# Refractive index and lattice parameter a for crystals of space group P3m1 that contain phosphorus

Unnamed-code calculations with r2SCAN give the refractive index and lattice parameter a listed here for 8 crystals of space group P3m1 that contain phosphorus.

```
crystal     long-wavelength refractive index  a (Å)
Al3AsP2                                 2.76  3.920
Al3As2P                                 2.81  3.967
Al2AsP                                  2.79  3.944
AlGa2AsP2                               3.02  3.912
Al5GaAs3P3                              2.85  3.941
Ga6AsP5                                 3.08  3.867
GaAlP2                                  2.88  3.855
AlGa2As2P                               3.12  3.961
```

Of all crystals here, AlGa2As2P has the highest refractive index and Al3AsP2 the lowest. In this table the refractive index and the lattice parameter a show no clear relation. Split by whether they contain gallium, the crystals give mean refractive index values of 2.99 (5 crystals) and 2.79 (the rest).